# Calculated density and volume per atom of elemental crystals

Calculations with revPBE in VASP supply the density and volume per atom of 8 elemental crystals, and these values make up the table below.

| crystal | density (g/cm³) | volume per atom (Å³) |
|---|---|---|
| Zr (P6_3/mmc) | 6.4 | 23.85 |
| Li (P6_3/mmc) | 0.6 | 20.92 |
| Al (P6_3/mmc) | 2.7 | 16.76 |
| Mo (hcp) | 9.8 | 16.31 |
| Pt (hcp) | 20.3 | 15.94 |
| P (Pm-3n) | 3.5 | 14.80 |
| Co (Pm-3n) | 9.1 | 10.78 |
| B (fcc) | 3.0 | 5.96 |

No consistent connection between the volume per atom and the density can be discerned in these data. Density follows directly from two quantities: the mean atomic mass and the volume per atom. Dividing the former, in u, by the latter, in Å³, and multiplying by 1.6605 yields the density in g/cm³. Among these crystals, Pt has the highest density and Li the lowest.

revPBE usually gives volumes slightly larger than measured, and hence densities slightly too low.